Listed below are the defect formation energy, maximum shift of a host atom and outward shift of the neighbours of 15 indium vacancies. All values were calculated with MACE-MPA-0+D3(BJ) in MACE.

\begin{tabular}{lrrrrr}
\hline
crystal & crystal structure & defect & defect formation energy (eV) & max. shift of a host atom (Å) & mean outward shift of neighbours (Å) \\
\hline
InTe & R3m & In vacancy (site 1 of 2), +1.2\% biaxial strain in the (0001) plane, cell of 27 atoms & 1.5 & 1.3 & -0.703 \\
Zn2In2S5 & – & In vacancy (4-fold site), sheet, cell of 35 atoms & 1.5 & 0.5 & -0.347 \\
GaIn3Te4 & P3m1 & In vacancy (site 1 of 3), cell of 31 atoms & 1.8 & 1.2 & -0.597 \\
In4Se3S & P3m1 & In vacancy (site 2 of 4), cell of 31 atoms & 2.1 & 1.3 & -0.772 \\
GaIn3Se4 & P3m1 & In vacancy (site 2 of 3), cell of 31 atoms & 2.2 & 1.6 & -0.413 \\
GaIn3Se3S & P3m1 & In vacancy (next to 1 In and 3 Se), cell of 31 atoms & 2.4 & 1.2 & -0.769 \\
AlInP2 & R3m & In vacancy, cell of 27 atoms & 2.8 & 0.4 & -0.319 \\
Sc3InN4 & R-3m & In vacancy, cell of 31 atoms & 2.9 & 0.1 & 0.098 \\
Al2GaInP4 & P-42m & In vacancy, cell of 31 atoms & 3.0 & 0.3 & -0.258 \\
AlIn6P7 & I-4m2 & In vacancy (site 2 of 3), cell of 27 atoms & 3.6 & 0.4 & -0.416 \\
In2O3 & R-3c & In vacancy, cell of 29 atoms & 3.7 & 0.2 & 0.177 \\
AlGaInN3 & Imm2 & In vacancy, cell of 29 atoms & 5.6 & 0.2 & 0.032 \\
In2Ge2O7 & Fd-3m & In vacancy, cell of 43 atoms & 7.3 & 0.1 & 0.082 \\
GaInO3 & R32 & In vacancy, cell of 39 atoms & 7.5 & 0.4 & 0.102 \\
AlInO3 & P6\_3/mmc & In vacancy, cell of 29 atoms & 8.1 & 0.2 & 0.188 \\
\hline
\end{tabular}

Where the defect formation energy is higher, the outward shift of the neighbours is mostly larger as well. Compared with the In vacancy in Zn2In2S5, the In vacancy in GaIn3Se3S has the higher defect formation energy (2.4 eV against 1.5 eV), yet its outward shift of the neighbours is smaller, at -0.769 Å against -0.347 Å. The mean defect formation energy is 6.7 eV for the 4 crystals that contain oxygen and 2.7 eV for the others. Defect energies are for neutral defects, with atoms exchanged with the pure elements.